We report the change in volume per atom and substitution energy of 6 bismuth-doped crystals. Every value results from a calculation with PBE+D3 in CP2K 2026.2.

```
crystal    crystal structure                                                                 defect  change in volume (%)  substitution energy (eV)
CdSn5O6                 Pmm2                                             Bi-doped, cell of 24 atoms                -1.055                      1.03
Sn2TeS3                 R-3m                                             Bi-doped, cell of 24 atoms                -0.571                      0.89
CdTe             zinc blende                                             Bi-doped, cell of 32 atoms                 0.348                      2.04
Sb2Te2S                   P1                                             Bi-doped, cell of 30 atoms                 1.150                     -0.21
Sn2TeSeS2               P3m1  Bi-doped, −0.75% biaxial strain in the (0001) plane, cell of 24 atoms                 3.559                     -0.30
Si3GeC2                I-4m2                                             Bi-doped, cell of 30 atoms                 5.431                      3.81
```

We find no clear trend linking the substitution energy to the change in volume per atom across these crystals. For the 3 entries that contain sulfur, the average substitution energy comes to 0.13 eV, while the remaining entries average 2.29 eV. Of all entries, Bi-doped Si3GeC2 shows the highest substitution energy, at 3.81 eV, while Bi-doped Sn2TeSeS2 shows the lowest substitution energy, at -0.30 eV.

We treat the defects as neutral and take the pure elements as the source and sink of the exchanged atoms.